# Calculated surface energy, mean nearest-neighbour distance and ionisation energy of films with (11-20) faces

For 18 films with (11-20) faces, the table gives surface energy, mean nearest-neighbour distance and ionisation energy as calculated with PBEsol in Quantum ESPRESSO 7.5.

\begin{tabular}{lrrrrr}
\hline
crystal & crystal structure & film & surface energy (J/m²) & mean nearest-neighbour distance (Å) & ionisation energy (eV) \\
\hline
CdZnS2(11-20) & P3m1 & 7.9 Å & 0.4 & 2.3278 & 6.1 \\
Zn4HgS5(11-20) & R3m & 5.8 Å & 0.5 & 2.2893 & 5.9 \\
ZnSiP2(11-20) & R3m & 3.8 Å & 0.6 & 2.1956 & 5.9 \\
MgCdSe2(11-20) & R3m & 6.4 Å & 0.4 & 2.5451 & 5.8 \\
NaNbO3(11-20) & R3c & 5.5 Å & 0.8 & 1.9700 & 5.8 \\
ZnCdO2(11-20) & R3m & 8.4 Å & 0.7 & 1.9715 & 5.7 \\
LiAlO2(11-20) & R-3m & 7.0 Å & 2.2 & 1.8694 & 5.7 \\
HgCdSe2(11-20) & P3m1 & 8.7 Å & 0.2 & 2.5916 & 5.6 \\
CdHgTeS(11-20) & P3m1 & 6.6 Å & 0.2 & 2.5516 & 5.6 \\
GaP(11-20) & wurtzite & 7.7 Å & 0.8 & 2.3179 & 5.6 \\
Zn4CdTe5(11-20) & R3m & 6.5 Å & 0.3 & 2.6116 & 5.2 \\
ZnTe(11-20) & wurtzite & 12.8 Å & 0.3 & 2.5950 & 5.2 \\
CdSiP2(11-20) & R3m & 7.8 Å & 0.4 & 2.2714 & 5.2 \\
GaInAsN(11-20) & P3m1 & 5.6 Å & 0.7 & 2.0739 & 5.1 \\
CaAlInO4(11-20) & R3m & 8.5 Å & 0.7 & 1.9699 & 5.0 \\
Ge5Te2Se2S(11-20) & R3m & 8.0 Å & 0.3 & 2.5975 & 4.7 \\
SiGe2Pb(11-20) & P3m1 & 8.3 Å & 0.6 & 2.4803 & 4.5 \\
ScAlInN3(11-20) & P3m1 & 7.8 Å & 2.3 & 2.0618 & 4.1 \\
\hline
\end{tabular}

Crystals with a higher surface energy mostly have a smaller mean nearest-neighbour distance. Exceptions exist. For SiGe2Pb(11-20), the surface energy is 0.6 J/m² and the mean nearest-neighbour distance 2.4803 Å, for CdSiP2(11-20) they are 0.4 J/m² and 2.2714 Å, so the surface energy of SiGe2Pb(11-20) is higher while its mean nearest-neighbour distance is larger. The mean nearest-neighbour distance is largest for Zn4CdTe5(11-20) and smallest for LiAlO2(11-20), at 2.6116 Å and 1.8694 Å.